**Computed maximum gap near the Fermi level and maximum atomic spin moment for point defects in crystals that contain magnesium**

The maximum gap near the Fermi level and maximum atomic spin moment of 7 point defects in crystals that contain magnesium were computed with LDA. GPAW 26.7.0 was used for all runs, and the table shows the results.

```
crystal    crystal structure                                      defect  max. gap near the Fermi level (eV)  max. spin moment of an atom (μB)
Mg2Zn3O5                  Cm                  Mn-doped, cell of 30 atoms                                0.89                              4.11
Mg4I3Br5                   –                              11.1% S, sheet                                3.52                              0.34
MgZnO2                 P-4m2                Zn vacancy, cell of 31 atoms                                2.23                              0.18
MgZnSe2                  R3m                  Bi-doped, cell of 28 atoms                                0.60                              0.22
Mg3Zn5O8                Amm2  Zn vacancy (site 1 of 3), cell of 31 atoms                                1.65                              0.21
MgGeN2                Pna2_1                                     6.25% C                                2.21                              0.22
Mg2SiSnN4                I-4  Mg vacancy (site 1 of 2), cell of 31 atoms                                1.28                              0.17
```

The maximum atomic spin moment does not follow the maximum gap near the Fermi level in any clear way here. At the top of the range in maximum gap near the Fermi level is Mg4I3Br5 with 11.1% S, with 3.52 eV. At the bottom is Bi-doped MgZnSe2, with 0.60 eV.